**Crystals that contain nickel, maximum atomic spin moments**

I calculated the maximum atomic spin moments of 16 crystals that contain nickel with r2SCAN in VASP, and the table below lists the results. The crystal structures were relaxed beforehand with PBE, not with the method used here. The column with mean atomic mass is taken from the formula, not from any calculation.

| crystal | structure | mean atomic mass (u) | max. spin moment of an atom (μB) |
|---|---|---|---|
| MnNiCl4 | Cmmm | 42.57 | 4.459 |
| Mn2NiPt | I4/mmm | 90.91 | 3.953 |
| FeNiO2 | Fd-3m | 36.63 | 3.703 |
| Y2MnNiO6 | P-6m2 | 38.74 | 3.641 |
| Fe3Ni5 | Pmm2 | 57.62 | 2.982 |
| FeCo2Ni | R3m | 58.10 | 2.866 |
| FeNiB | Cm | 41.78 | 2.603 |
| CrNi3 | Pmmn | 57.02 | 2.381 |
| Ti2FeNiSn2 | P-4m2 | 74.62 | 2.174 |
| FeNi2AsO6 | R3 | 34.41 | 1.633 |
| FeNi2PO6 | R3 | 30.02 | 1.631 |
| TaNiO4 | Cmmm | 50.61 | 1.054 |
| LiNiO2 | Fd-3m | 24.41 | 0.965 |
| LaNi2Pt3 | Cmmm | 140.26 | 0.667 |
| NiAg | WC type | 83.28 | 0.594 |
| Al3Ni12Hg | P4/mmm | 61.62 | 0.421 |

Knowing the maximum atomic spin moment of a crystal in this table tells me little about its mean atomic mass.

These results say nothing about whether each crystal can actually be made, and some exist only on paper.